### Calculated maximum shift of a host atom and density of states near the Fermi level for point defects in crystals that contain gallium

For 15 point defects in crystals that contain gallium I calculated the maximum shift of a host atom and density of states near the Fermi level with PBEsol, using the unnamed plane-wave code, and collected the results in the table below.

| crystal | crystal structure | defect | max. shift of a host atom (Å) | DOS within 0.4 eV of the Fermi level (states/eV per atom) |
|---|---|---|---|---|
| GaInAsN | R3m | Ga-on-As antisite, cell of 28 atoms | 0.117 | 0.150 |
| Ga2In2Te5S | Cm | In vacancy (next to 1 S and 3 Te), cell of 29 atoms | 1.074 | 0.212 |
| Be3Ga | P-6m2 | Be-on-Ga antisite, cell of 48 atoms | 0.070 | 0.220 |
| Ga5Sb4As | R3m | Ga vacancy (site 1 of 5), cell of 29 atoms | 0.397 | 0.244 |
| Ga3Pt2 | P-3m1 | Ga vacancy (6-fold site), cell of 29 atoms | 0.134 | 0.253 |
| Ga2Ag9Sn | P-3m1 | Sn-on-Ga antisite, cell of 36 atoms | 0.062 | 0.302 |
| K2Mg3Ga3 | R3m | Mg vacancy (next to 4 Ga and 4 K), cell of 31 atoms | 0.648 | 0.333 |
| GaInP2 | R-3m | Ga-on-P antisite, cell of 28 atoms | 0.374 | 0.334 |
| GaIn2Sb3 | P3m1 | In vacancy (site 1 of 2), cell of 23 atoms | 0.528 | 0.350 |
| Sr2AlGa3Au4 | P-4m2 | Ga interstitial, cell of 31 atoms | 2.294 | 0.401 |
| LaGa3Pd2 | P6/mmm | La vacancy, cell of 35 atoms | 0.117 | 0.468 |
| LaMgGa | P-62m | Mg vacancy, cell of 26 atoms | 0.140 | 0.588 |
| GaFe3Ge2 | P6/mmm | Fe vacancy, cell of 35 atoms | 0.072 | 0.645 |
| Ti6Al5Ga | C2/m | Al-on-Ti antisite (next to 6 Al, 2 Ga and 4 Ti), cell of 36 atoms | 0.073 | 0.796 |
| AlGaNi4Re2 | C2/m | Re-on-Ga antisite, cell of 32 atoms | 0.093 | 1.058 |

The maximum shift of a host atom ranges from 0.062 Å for the Sn-on-Ga antisite in Ga2Ag9Sn up to 2.294 Å for the Ga interstitial in Sr2AlGa3Au4. In this table I can't see any clear relation between density of states near the Fermi level and maximum shift of a host atom.